# The bulk modulus and shear modulus of crystals of space group C2/m from calculation

Here we turn to 8 crystals of space group C2/m. Their bulk modulus and shear modulus, as listed in the table, come from calculations with PET-OMat-S+D3(BJ) performed in UPET.

| crystal | bulk modulus (GPa) | shear modulus (GPa) |
|---|---|---|
| CaCdI4 | 14.0 | 6.6 |
| CdHgCl4 | 20.5 | 7.7 |
| CaCdBr4 | 17.1 | 8.2 |
| CaCdCl4 | 18.9 | 9.2 |
| HfTiSn2S8 | 46.0 | 27.8 |
| Na4AlGaNi2F14 | 67.8 | 37.5 |
| Y3Sc4N7 | 178.9 | 137.5 |
| Sc9Al2InN12 | 206.3 | 148.3 |

Broadly speaking, bulk modulus and shear modulus move together: the crystals whose bulk modulus is higher mostly show a higher shear modulus. A comparison of CdHgCl4 with CaCdBr4 runs the other way. With 20.5 GPa against 17.1 GPa, the bulk modulus of CdHgCl4 is higher, while its shear modulus, 7.7 GPa against 8.2 GPa, is lower. The series CaCdCl4 18.9 GPa, CaCdBr4 17.1 GPa, CaCdI4 14.0 GPa descends one group of the periodic table, and the bulk modulus decreases steadily along it.